# Results for crystals that contain iridium: Fermi velocity, volume per atom, formation energy and density of states near the Fermi level

Below are Fermi velocity, volume per atom, formation energy and density of states near the Fermi level for 9 crystals that contain iridium. These are calculated values, obtained with PBEsol in VASP.

```
crystal   structure  mean Fermi velocity (×10⁵ m/s)  volume per atom (Å³)  formation energy (eV/atom)  DOS within 0.2 eV of the Fermi level (states/eV per atom)
AlIr2W       P4/mmm                             7.9                14.063                      -0.622                                                       0.24
PtIrSi2        Pmm2                             5.0                13.999                      -0.633                                                       0.38
PtIrSiGe       P4mm                             5.2                14.645                      -0.447                                                       0.39
Al3Ir          R-3m                             6.3                15.097                      -0.339                                                       0.40
ZnIrAs2         R3m                             5.7                21.217                       0.126                                                       0.44
CuIrWMo        Pmm2                             4.1                14.126                      -0.028                                                       0.66
NiIrRu2        Pmm2                             3.1                12.908                       0.051                                                       1.20
AgIr3          Cmmm                             3.2                14.573                       0.369                                                       1.55
IrW       CsCl type                             4.4                15.246                       0.413                                                       1.61
```

Of all crystals listed, IrW has the highest formation energy (0.413 eV/atom) and PtIrSi2 the lowest (-0.633 eV/atom). The formation energy and the density of states near the Fermi level tend to increase together in this table. Compare AlIr2W with PtIrSi2. The formation energy is -0.622 eV/atom for AlIr2W and -0.633 eV/atom for PtIrSi2. The density of states near the Fermi level is 0.24 states/eV per atom for AlIr2W and 0.38 states/eV per atom for PtIrSi2, so AlIr2W has the lower density of states near the Fermi level despite its higher formation energy.